## Crystals that contain arsenic: calculated effective hole mass, mean nearest-neighbour distance and band gap

The table lists effective hole mass, mean nearest-neighbour distance and band gap for 14 crystals that contain arsenic, all calculated at the r2SCAN level with VASP.

| crystal | hole mass (mₑ) | mean nearest-neighbour distance (Å) | band gap (eV) |
|---|---|---|---|
| MgAs2O6 (P-42_1m) | 2.35 | 1.7837 | 0.80 |
| Al3As2N (Cmc2_1) | 0.52 | 2.0989 | 1.98 |
| Al4AsP3 (I-42m) | 0.34 | 2.3800 | 1.75 |
| AlB4As4N (R3m) | 0.30 | 1.9548 | 1.06 |
| Al3B2As3P2 (R3m) | 0.30 | 2.1966 | 0.78 |
| Ga2CuAsS2 (I-4m2) | 0.25 | 2.3335 | 0.40 |
| Al5InAs6 (C222) | 0.25 | 2.4719 | 1.81 |
| AlGaInAsP2 (Cm) | 0.24 | 2.4133 | 1.42 |
| B5Sb3As2 (Imm2) | 0.22 | 2.1421 | 0.79 |
| Al2Ga3As5 (I-4m2) | 0.18 | 2.4543 | 1.46 |
| AlGa5As6 (Cm) | 0.17 | 2.4508 | 1.07 |
| AlGa5As6 (C222) | 0.15 | 2.4533 | 1.19 |
| GaIn5As3P3 (Cm) | 0.11 | 2.5196 | 0.60 |
| Ga4Sb2AsP (P-42m) | 0.08 | 2.4809 | 0.37 |

The mean nearest-neighbour distance ranges from 1.7837 Å for MgAs2O6 to 2.5196 Å for GaIn5As3P3. Crystals with a larger effective hole mass mostly have a smaller mean nearest-neighbour distance, though not in every case. Compare Al4AsP3 with B5Sb3As2. The effective hole mass of Al4AsP3 is 0.34 mₑ, that of B5Sb3As2 0.22 mₑ, and yet the mean nearest-neighbour distance of Al4AsP3 (2.3800 Å) is larger than that of B5Sb3As2 (2.1421 Å). Likewise for Al5InAs6 against AlGa5As6 (Cm): the effective hole mass of Al5InAs6 is larger, 0.25 mₑ against 0.17 mₑ, yet its mean nearest-neighbour distance is larger, 2.4719 Å against 2.4508 Å.